Crystals of space group C2 that contain oxygen: computed formation energy and lattice parameter c

For 14 crystals of space group C2 that contain oxygen, the formation energy and lattice parameter c were calculated with WC using SIESTA. The values are given below.

| crystal | formation energy (eV/atom) | c (Å) |
|---|---|---|
| Zr2HfTiS6O2 | −1.776 | 6.95 |
| Ti3Se2O4 | −2.288 | 6.69 |
| Zr2HfTiSO7 | −3.089 | 5.85 |
| Si3Se2O4 | −1.795 | 5.80 |
| MgSc4HfIn2O12 | −2.891 | 5.76 |
| Ge3Se2O4 | −0.939 | 5.72 |
| Cu4SiCO6 | −0.975 | 5.69 |
| Si2SnO6 | −2.190 | 5.61 |
| Li2TaNbO6 | −2.790 | 5.05 |
| Zr2HfTiS4O4 | −2.290 | 5.04 |
| SnC2O6 | −1.170 | 5.03 |
| ScInGe2O7 | −2.166 | 4.94 |
| SiO2 | −2.741 | 4.91 |
| ScInSi2O7 | −2.831 | 4.71 |

No consistent tendency linking formation energy to lattice parameter c can be made out from these data. In terms of formation energy, Ge3Se2O4 comes out on top with −0.939 eV/atom, and Zr2HfTiSO7 at the bottom with −3.089 eV/atom. A pair with nearly identical formation energy is Ti3Se2O4 and Zr2HfTiS4O4, at −2.288 eV/atom and −2.290 eV/atom. Their values of lattice parameter c, 6.69 Å and 5.04 Å, are quite different.